**Density of states near the Fermi level and work function of films with (010) faces that contain silicon**

Each of the 12 films with (010) faces that contain silicon in this table has its density of states near the Fermi level and work function given, calculated with PBEsol in Quantum ESPRESSO 7.5. The crystal structures were relaxed beforehand with PBE, a different method from the one used here.

| crystal | crystal structure | film | DOS within 0.2 eV of the Fermi level (states/eV per atom) | work function (eV) |
|---|---|---|---|---|
| ZrSi(010) | Pnma | 7.6 Å | 0.472 | 3.626 |
| HfTi2TaSi4(010) | – | 10 Å, Ta at the surface | 0.705 | 4.346 |
| Ni2PdPtSi4(010) | – | 12 Å, Pd at the surface | 0.481 | 4.431 |
| W3MoSi8(010) | Immm | 11.8 Å | 0.473 | 4.507 |
| TiPdSi2(010) | P2_1/m | 7.1 Å | 0.637 | 4.589 |
| RhSi(010) | – | 9 Å, Rh at the surface | 0.307 | 4.646 |
| CoNi2PtSi4(010) | – | 12 Å, Co at the surface | 0.462 | 4.706 |
| Ni2SiGe(010) | P2_1/m | 6.9 Å | 0.447 | 4.722 |
| Nb3W3Si8As4(010) | – | 12 Å, As at the surface | 0.396 | 4.781 |
| Rh3IrSi4(010) | – | 9 Å, Ir at the surface | 0.290 | 4.801 |
| NiPtSi2(010) | Pmc2_1 | 17.6 Å | 0.442 | 4.806 |
| PdPtSi2(010) | P2_1/m | 7.1 Å | 0.361 | 4.826 |

Crystals with a larger work function mostly have a lower density of states near the Fermi level. TiPdSi2(010) and ZrSi(010) go against this. TiPdSi2(010) has the larger work function, 4.589 eV to 3.626 eV, while its density of states near the Fermi level of 0.637 states/eV per atom is higher than the 0.472 states/eV per atom of ZrSi(010). A further exception is NiPtSi2(010) compared with RhSi(010). By work function, NiPtSi2(010) comes out ahead with 4.806 eV against 4.646 eV. Its density of states near the Fermi level is nonetheless higher, 0.442 states/eV per atom against 0.307 states/eV per atom. The density of states near the Fermi level ranges from 0.290 states/eV per atom for Rh3IrSi4(010) up to 0.705 states/eV per atom for HfTi2TaSi4(010).